The lattice parameter a, density of states near the Fermi level and shear modulus of 7 crystals of space group R32 were determined by PBEsol calculations in Quantum ESPRESSO 7.5 and are presented below.

| crystal | a (Å) | DOS within 0.2 eV of the Fermi level (states/eV per atom) | shear modulus (GPa) |
|---|---|---|---|
| TaV2N3 | 4.85 | 0.1 | 254.44 |
| Ta2VN3 | 4.97 | 0.1 | 249.17 |
| VW2N3 | 4.87 | 0.5 | 236.54 |
| VMo2N3 | 4.86 | 0.5 | 230.46 |
| TaW2N3 | 4.98 | 0.4 | 210.62 |
| Al2W3Mo3 | 6.98 | 0.4 | 140.71 |
| Al2Ru3Mo3 | 6.88 | 0.8 | 94.49 |

In general, the shear modulus is lower where the lattice parameter a is larger, although the relation is not strict. One departure from the trend concerns Ta2VN3 and VMo2N3: the lattice parameter a of Ta2VN3 is larger (4.97 Å versus 4.86 Å), yet its shear modulus (249.17 GPa) is higher than that of VMo2N3 (230.46 GPa).

The mean shear modulus is 242.65 GPa for the 4 crystals that contain vanadium and 148.61 GPa for all others. The shear modulus ranges from 94.49 GPa for Al2Ru3Mo3 to 254.44 GPa for TaV2N3.